Comparing crystals that contain antimony by minimum direct gap, volume per atom and density

Using Quantum ESPRESSO 7.5 and WC, we calculated the minimum direct gap, volume per atom and density for 15 crystals that contain antimony, and the table shows the results. The mean atomic mass is not a calculated result. It follows directly from each crystal's formula.

| crystal | structure | minimum direct gap (eV) | volume per atom (Å³) | mean atomic mass (u) | density (g/cm³) |
|---|---|---|---|---|---|
| NaSbS2 | C2/m | 0.245 | 22.5 | 52.2 | 3.86 |
| InAlSb2 | P3m1 | 0.405 | 31.8 | 96.3 | 5.03 |
| Ga3SbP2 | I-4m2 | 0.409 | 22.7 | 65.5 | 4.80 |
| GaAlSb2 | P-4m2 | 0.471 | 28.8 | 85.1 | 4.90 |
| Ga2BSbAs2 | P3m1 | 0.666 | 21.1 | 70.3 | 5.53 |
| ScPtSb | half-Heusler | 0.811 | 21.0 | 120.6 | 9.52 |
| K3Sb | Fm-3m | 0.882 | 36.6 | 59.8 | 2.71 |
| VFeSb | half-Heusler | 0.969 | 15.7 | 76.2 | 8.06 |
| CaBe2Sb2 | P-3m1 | 1.030 | 21.6 | 60.3 | 4.64 |
| ScPdSb | half-Heusler | 1.173 | 20.8 | 91.0 | 7.26 |
| YNiSb | half-Heusler | 1.243 | 20.6 | 89.8 | 7.23 |
| LuNiSb | half-Heusler | 1.246 | 19.7 | 118.5 | 10.00 |
| AlSb | zinc blende | 1.433 | 29.2 | 74.4 | 4.24 |
| SrMg2Sb2 | P-3m1 | 1.532 | 29.7 | 76.0 | 4.25 |
| KSbF6 | Fm-3m | 5.297 | 23.7 | 34.4 | 2.41 |

KSbF6 has the largest minimum direct gap in the table, at 5.297 eV, and NaSbS2 the smallest, at 0.245 eV. Knowing the minimum direct gap of a crystal here tells you little about its volume per atom. Although the minimum direct gap of InAlSb2 (0.405 eV) is close to that of Ga3SbP2 (0.409 eV), the two differ clearly in volume per atom: 31.8 Å³ for InAlSb2, 22.7 Å³ for Ga3SbP2.